### Crystals that contain lead: calculated volume per atom, Young's modulus and transverse speed of sound

Using VASP 6.6.1 with revTPSS, we calculated the volume per atom, Young's modulus and transverse speed of sound of 8 crystals that contain lead, and the results are collected in the table. Mean atomic mass is not a calculated result but follows from the chemical formula.

```
crystal,volume per atom (Å³),mean atomic mass (u),Young's modulus (GPa),transverse speed of sound (km/s)
PbTiO3 (cubic perovskite),12.3,60.6,263.18,3.5
PbZrO3 (cubic perovskite),14.5,69.3,212.26,3.2
HfPbO3 (cubic perovskite),14.1,86.7,235.95,3.0
CsPbBr3 (cubic perovskite),42.2,116.0,22.57,1.4
PbS (rock salt),26.3,119.6,79.20,2.0
SnPbTeS (P4/mmm),29.6,121.4,67.25,2.0
PbSe (rock salt),29.0,143.1,72.19,1.9
PbTe (rock salt),34.2,167.4,63.37,1.8
```

At 263.18 GPa, the Young's modulus of PbTiO3 is the highest listed. CsPbBr3 sits at the other end with 22.57 GPa. Ordering the table by Young's modulus gives precisely the reverse of the sequence by volume per atom.